The table below lists the density of states near the Fermi level and lattice parameter a of 17 crystals of space group I4/mmm, as calculated with r2SCAN+D3(BJ) in the unnamed plane-wave code.

| crystal | DOS within 0.2 eV of the Fermi level (states/eV per atom) | a (Å) |
|---|---|---|
| AuPd3 | 1.494 | 3.939 |
| V2Ga | 0.832 | 3.103 |
| HfV3N4 | 0.814 | 4.232 |
| V2Sn | 0.630 | 3.234 |
| HfMo3N4 | 0.624 | 4.375 |
| Ta5Te2 | 0.617 | 3.436 |
| HfNb3N4 | 0.455 | 4.424 |
| MoN | 0.443 | 2.842 |
| Hf4N3 | 0.416 | 4.501 |
| HfTi3N4 | 0.402 | 4.311 |
| Hf3Te2 | 0.391 | 3.678 |
| InAu3Sb2 | 0.389 | 3.960 |
| HfTi2CN2 | 0.359 | 3.110 |
| Cu2AgAu | 0.274 | 4.023 |
| Cu3Au | 0.271 | 3.711 |
| AgAu3 | 0.258 | 4.085 |
| Cu2AgPt | 0.251 | 4.023 |

If the crystals are sorted by lattice parameter a, the values of density of states near the Fermi level show no recognisable trend. A similar lattice parameter a does not guarantee a similar density of states near the Fermi level. For AuPd3 and InAu3Sb2, the lattice parameter a is 3.939 Å and 3.960 Å, but the density of states near the Fermi level is 1.494 states/eV per atom and 0.389 states/eV per atom.